### Crystals that contain indium compared by effective hole mass, band gap and effective electron mass

All values in the table are calculated. They cover the effective hole mass, band gap and effective electron mass of 15 crystals that contain indium and come from PW91 runs in GPAW 26.7.0. The geometries used here come from an earlier relaxation with PBEsol.

```
crystal              hole mass (mₑ)  band gap (eV)  electron mass (mₑ)
AlInO3 (R-3c)                 6.132           2.19               0.286
ScInSi2O7 (C2)                2.314           3.71               0.545
AlGaIn2O6 (R3)                1.927           2.18               0.226
AlGaIn2O6 (P-6m2)             1.818           1.88               0.239
GaInO3 (R3c)                  1.528           1.81               0.187
Al3InSn2O8 (Cm)               1.044           1.28               0.334
AlGaIn2S6 (P-6m2)             0.824           0.38               0.096
SrLaInO4 (I4mm)               0.726           2.93               0.771
YGa2InN4 (P3m1)               0.661           0.82               0.136
Sc2InN3 (P-3m1)               0.408           1.05               0.532
AlIn2N3 (Imm2)                0.230           0.59               0.098
Al2In2SbP3 (Amm2)             0.190           0.57               0.119
Al2GaInSbAs3 (Amm2)           0.119           0.49               0.059
AlGaInAs3 (Imm2)              0.094           0.50               0.040
Al2In4As5P (Cm)               0.086           0.42               0.038
```

In most cases a crystal with a larger band gap also has a larger effective electron mass. The tendency does not hold for AlGaIn2O6 (R3) against Sc2InN3: the band gap is larger for AlGaIn2O6 (R3) (2.18 eV against 1.05 eV), whereas its effective electron mass is smaller (0.226 mₑ against 0.532 mₑ). AlGaIn2O6 (P-6m2) and Al3InSn2O8 are a further exception: AlGaIn2O6 (P-6m2) has the larger band gap (1.88 eV against 1.28 eV), yet its effective electron mass is smaller (0.239 mₑ against 0.334 mₑ).